Computed density and volume per atom in crystals of space group I4/mmm

The density and volume per atom shown below were computed for 11 crystals of space group I4/mmm using LDA in VASP. The mean atomic mass simply reflects the formula of each crystal and is not a calculated result.

\begin{tabular}{lrrr}
\hline
crystal & density (g/cm³) & mean atomic mass (u) & volume per atom (Å³) \\
\hline
CoNi2Si6 & 5.077 & 38.3 & 12.531 \\
Ge3TeS2 & 5.381 & 68.3 & 21.066 \\
Sc3Al2N5 & 4.312 & 25.9 & 9.969 \\
Ti3Cu4 & 7.244 & 56.8 & 13.026 \\
LaNi2Sn2 & 8.308 & 98.7 & 19.735 \\
LiAg2Au & 11.316 & 104.9 & 15.394 \\
LiLaTi4Pb2O12 & 6.826 & 47.2 & 11.479 \\
YAl3N4 & 4.687 & 28.2 & 10.004 \\
CaCu2Si2 & 4.835 & 44.7 & 15.340 \\
Ti2Ag & 7.042 & 67.9 & 16.005 \\
Sr2ZrO4 & 5.265 & 47.2 & 14.890 \\
\hline
\end{tabular}

Of all entries, LiAg2Au shows the highest density and Sc3Al2N5 the lowest. Crystals with a higher mean atomic mass tend to have a higher density as well. An example of an exception is provided by Ge3TeS2 and Ti3Cu4. The mean atomic mass is higher for Ge3TeS2 (68.3 u) than for Ti3Cu4 (56.8 u), but the density is lower for Ge3TeS2, at 5.381 g/cm³ against 7.244 g/cm³. Comparing Ge3TeS2 with Ti3Cu4, the heavier atoms of Ge3TeS2 would by themselves raise its density. Its volume per atom of 21.066 Å³, however, exceeds the 13.026 Å³ of Ti3Cu4, and since density is the ratio of mass to volume, Ge3TeS2 ends up the less dense.